Sheets that contain tellurium: energy above the bulk and minimum direct gap

The table below lists the energy above the bulk and minimum direct gap of 13 sheets that contain tellurium, as calculated with rev-vdW-DF2 in VASP 6.6.1.

```
crystal              form  energy above the bulk (J/m²)  minimum direct gap (eV)
In6TeSe2S3       2 layers                          0.26                     0.99
Ga2TeS           2 layers                          0.29                     0.29
Bi2Sb2Te5S       2 layers                          0.34                     0.47
BiSb3Te2Se4  single layer                          0.34                     1.12
Sb6Te7Se2        2 layers                          0.35                     0.41
BiTeCl           3 layers                          0.35                     0.26
BiSb3Te5Se   single layer                          0.36                     0.93
Mo2Te3S          2 layers                          0.37                     0.78
Mo2Te3Se     single layer                          0.37                     1.15
WTe2             3 layers                          0.39                     1.04
Sb4Te4SeS        2 layers                          0.42                     0.37
Ge2TeSe          3 layers                          0.44                     0.47
Pd2TeSe3         2 layers                          0.56                     0.83
```

Among these crystals, Pd2TeSe3 has the highest energy above the bulk and In6TeSe2S3 the lowest. In this table, the energy above the bulk and the minimum direct gap show no clear relation to each other.